The table lists the band gap and density of 10 crystals of space group R-3m, all calculated with LDA in GPAW.

| crystal | band gap (eV) | density (g/cm³) |
|---|---|---|
| MgZnO2 | 2.9 | 5.52 |
| KLaTe2 | 1.4 | 5.01 |
| RbLuO2 | 0.4 | 6.89 |
| CoPdO2 | 0.0 | 8.34 |
| Hf2AsC | 0.0 | 12.15 |
| TaWC2 | 0.0 | 15.57 |
| Si3C | 0.0 | 2.74 |
| Sb2S3 | 0.0 | 4.98 |
| Sb2Se3 | 0.0 | 6.32 |
| Sb2Te3 | 0.0 | 6.82 |

Looking at density, the range runs from 2.74 g/cm³ for Si3C up to 15.57 g/cm³ for TaWC2. In this table, band gap and density show no clear relation. Swap one element for the next one down the group and the density goes up: Sb2S3 4.98 g/cm³, Sb2Se3 6.32 g/cm³, Sb2Te3 6.82 g/cm³. LDA tends to give band gaps that are smaller than measured.